## Crystals of three elements and their band gaps

We calculated the band gaps of 7 crystals of three elements with LDA+U, using Quantum ESPRESSO. The results are given in the table. Structural relaxation had been done with LDA before these calculations. Unlike the other columns, the mean atomic mass comes from the formula, not from the calculations.

| crystal | structure | mean atomic mass (u) | band gap (eV) |
|---|---|---|---|
| Hg4Te3Se | P-43m | 158 | 0.00 |
| Pb4Te3Se | P-43m | 161 | 0.20 |
| Cd4Te3Se | P-43m | 114 | 0.42 |
| Zn4Te3Se | P-43m | 90 | 1.12 |
| Mg4Te3Se | P-43m | 70 | 2.02 |
| ZrTiO4 | Cmmm | 34 | 2.38 |
| ZrHfO4 | Cmmm | 56 | 3.65 |

There is a tendency for the mean atomic mass to decrease as the band gap increases. For Pb4Te3Se and Hg4Te3Se the order is not as expected. Pb4Te3Se has a larger band gap (0.20 eV against 0.00 eV) and a higher mean atomic mass (161 u against 158 u). Replacing one element by the next in its group lowers the band gap each time: Zn4Te3Se 1.12 eV, Cd4Te3Se 0.42 eV, Hg4Te3Se 0.00 eV.